Calculated density of states near the Fermi level and formation energy of crystals that contain platinum

Here we look at 17 crystals that contain platinum. Their density of states near the Fermi level and formation energy were calculated with rev-vdW-DF2, using VASP, and are collected in the table. The mean atomic mass is taken from the formula, not computed in the calculations.

```
crystal      structure  DOS within 0.2 eV of the Fermi level (states/eV per atom)  mean atomic mass (u)  formation energy (eV/atom)
Ti2PtSe2S4       P-3m1                                                       0.19                 64.11                       −1.03
ZrPtTe2S2           Pm                                                       0.19                100.94                       −0.79
TaPt2Se6         P-3m1                                                       0.32                116.10                       −0.48
PtTeSe            P3m1                                                       0.34                133.88                       −0.37
VPtS4            P-3m1                                                       0.35                 62.38                       −0.70
Ni4PtSi5        P4/mmm                                                       0.36                 57.03                       −0.24
PtTeSe           P-3m1                                                       0.36                133.88                       −0.35
MnPtSb        P4_2/mmc                                                       0.48                123.93                       −0.09
Ti2PtTe4Se2       P3m1                                                       0.51                106.57                       −0.70
Pt2Bi2Te5        P-3m1                                                       0.52                160.68                       −0.21
TaPtTe2S2         P2/m                                                       0.55                115.89                       −0.47
NiPt3S4            R3m                                                       0.57                 96.52                       −0.33
NbPtS4            P2/m                                                       0.60                 69.37                       −0.69
PtGeSb2Te5        P3m1                                                       0.63                127.69                       −0.10
NbPtTe4           P2/m                                                       0.68                133.06                       −0.25
PtRu5            P-6m2                                                       0.94                116.74                        0.01
FePt         CsCl type                                                       1.39                125.46                       −0.02
```

Looking down the formation energy column, the largest value belongs to PtRu5 (0.01 eV/atom) and the smallest to Ti2PtSe2S4 (−1.03 eV/atom). If we order the crystals by formation energy, the density of states near the Fermi level mostly increases along the list as well. A case that runs against it is Ni4PtSi5, whose formation energy of −0.24 eV/atom exceeds the −0.69 eV/atom of NbPtS4, while its density of states near the Fermi level of 0.36 states/eV per atom is lower than the value for NbPtS4, 0.60 states/eV per atom.